For this screening we calculated the band gap and effective electron mass of 9 crystals that contain oxygen using PBE as implemented in GPAW, and the results are collected in the table. The geometries used here come from an earlier relaxation with PBEsol. Unlike the other columns, the mean atomic mass is taken straight from the formula.

| crystal | structure | mean atomic mass (u) | band gap (eV) | electron mass (mₑ) |
|---|---|---|---|---|
| NaTa3O8 | Pmmn | 58 | 3.2 | 1.074 |
| Li4Cd2SiGeO8 | Pm | 30 | 2.8 | 0.389 |
| LiAl4Ag3O8 | C2 | 35 | 1.3 | 0.440 |
| NbAsO4 | Cmmm | 39 | 0.4 | 0.237 |
| Li5AgSO2 | P4/mmm | 23 | 2.6 | 0.761 |
| Ca3HgO4 | P4/mmm | 48 | 0.3 | 0.335 |
| Zr2HfTiO8 | I-4 | 45 | 3.4 | 2.808 |
| LaYO3 | P-3m1 | 55 | 4.0 | 1.088 |
| CdSnO3 | R-3 | 56 | 1.2 | 0.174 |

At the top of the range, the band gap of LaYO3 is largest, at 4.0 eV. At the bottom sits Ca3HgO4, with 0.3 eV. As a rule, though not without exceptions, a crystal with a larger effective electron mass in this table also has a larger band gap. An exception to this trend shows up with Ca3HgO4 and CdSnO3. Although Ca3HgO4 has the larger effective electron mass of the two (0.335 mₑ against 0.174 mₑ), its band gap is smaller, at 0.3 eV against 1.2 eV. Band gaps calculated with PBE are usually smaller than measured ones.